**Table of density of states near the Fermi level, degree of spin polarisation near the Fermi level and net spin moment per atom for crystals that contain manganese**

The following entries cover 7 crystals that contain manganese. Their density of states near the Fermi level, degree of spin polarisation near the Fermi level and net spin moment per atom are calculated values, obtained with PBE in CP2K 2026.2. The geometries were taken from an earlier relaxation with rev-vdW-DF2. Unlike the other columns, the mean atomic mass comes from the formula rather than from the calculations.

| crystal | structure | DOS within 0.2 eV of the Fermi level (states/eV per atom) | degree of spin polarisation (%) | net moment per atom (μB) | mean atomic mass (u) |
|---|---|---|---|---|---|
| MnPTe3 | C2/m | 0.5 | 28 | 0.760 | 93.74 |
| Mn3GeO4 | Cm | 0.4 | 3 | 1.707 | 37.68 |
| MnCrCl6 | R3 | 0.7 | 100 | 0.125 | 39.95 |
| MnWP2Br2 | P-6m2 | 0.4 | 34 | 0.820 | 76.76 |
| Mn3Te4 | R-3m | 0.7 | 28 | 0.654 | 96.46 |
| Mn2P2Te3S3 | Cm | 0.3 | 44 | 0.906 | 65.08 |
| MnFeSe2 | P-4m2 | 0.6 | 23 | 0.904 | 67.18 |

The density of states near the Fermi level and the net spin moment per atom broadly move in opposite directions: where the former is higher, the latter is usually smaller. Compared with Mn2P2Te3S3, Mn3GeO4 has the higher density of states near the Fermi level (0.4 states/eV per atom against 0.3 states/eV per atom) and yet the larger net spin moment per atom (1.707 μB against 0.906 μB). Of the crystals listed, Mn3GeO4 has the largest net spin moment per atom, at 1.707 μB, and MnCrCl6 the smallest, at 0.125 μB.